Each row of the table is one of 10 crystals of space group Pm that contain nitrogen. The columns hold mean nearest-neighbour distance and lattice parameter b, and these were computed in the chgnet package with CHGNet 0.3.0.

| crystal | mean nearest-neighbour distance (Å) | b (Å) |
|---|---|---|
| AlGaB4N6 | 1.585 | 2.752 |
| Si5GeN8 | 1.751 | 2.962 |
| ZrSi5N8 | 1.765 | 3.010 |
| Si3Ge3N8 | 1.778 | 3.034 |
| SiGe5N8 | 1.822 | 3.104 |
| AlIn3N4 | 2.040 | 3.441 |
| V2W3C2N3 | 2.137 | 2.810 |
| ScIn3N4 | 2.153 | 3.568 |
| Nb2CN | 2.200 | 3.149 |
| Hf2CN | 2.273 | 3.246 |

The lattice parameter b and the mean nearest-neighbour distance tend to move together. A crystal with a larger lattice parameter b usually has a larger mean nearest-neighbour distance as well. Not every pair fits. Compare Si3Ge3N8 (lattice parameter b 3.034 Å, mean nearest-neighbour distance 1.778 Å) with V2W3C2N3 (lattice parameter b 2.810 Å, mean nearest-neighbour distance 2.137 Å). The lattice parameter b is larger for Si3Ge3N8, and yet the mean nearest-neighbour distance is smaller. Of all the crystals here, ScIn3N4 has the largest lattice parameter b, with 3.568 Å. The smallest lattice parameter b is found for AlGaB4N6, with 2.752 Å.